The table lists 14 tellurium-doped crystals with their distance to the site's neighbours and substitution energy. All values were calculated with SevenNet-0 in SevenNet.

```
crystal,crystal structure,defect,mean distance to neighbours (Å),substitution energy (eV)
In3Sb2P,P3m1,"Te-doped, cell of 24 atoms",2.9496,-0.5
In3Sb2As,Imm2,"Te-doped, +2.25% biaxial strain in the (001) plane, cell of 30 atoms",2.9683,-0.4
AlGa3In2Sb6,Pmm2,"Te-doped, cell of 24 atoms",2.8589,-0.4
Al5In3Sb8,Pm,"Te-doped, cell of 32 atoms",2.8133,-0.3
In3AsP2,I-4m2,"Te-doped, cell of 30 atoms",2.8808,0.1
AlGaAsN,R3m,"Te-doped, cell of 28 atoms",2.6524,0.3
PbS,rock salt,"Te-doped, cell of 32 atoms",3.1364,0.5
Nb4AsP3,Pmm2,"Te-doped, cell of 32 atoms",2.7835,0.9
AlGaPN,P3m1,"Te-doped, −1% biaxial strain in the (0001) plane, cell of 32 atoms",2.6312,1.0
Zr5S8,R-3m,"Te-doped, cell of 52 atoms",2.8699,1.3
MgIBr,–,"Te-doped, sheet, cell of 36 atoms",2.8369,1.4
In2S3,R-3c,"Te-doped, cell of 40 atoms",2.7074,1.7
Cs2ZnBr4,Pnma,"Te-doped, cell of 28 atoms",2.5728,2.3
Si3N4,P31c,"Te-doped, cell of 28 atoms",2.0585,7.0
```

An inverse trend is visible. Crystals with a larger distance to the site's neighbours mostly show a lower substitution energy. Compare Te-doped PbS and Te-doped AlGa3In2Sb6. The distance to the site's neighbours of Te-doped PbS is larger, at 3.1364 Å against 2.8589 Å. Yet its substitution energy is higher: 0.5 eV against −0.4 eV. Each defect is neutral. Its energy is stated for atoms exchanged with the pure elements.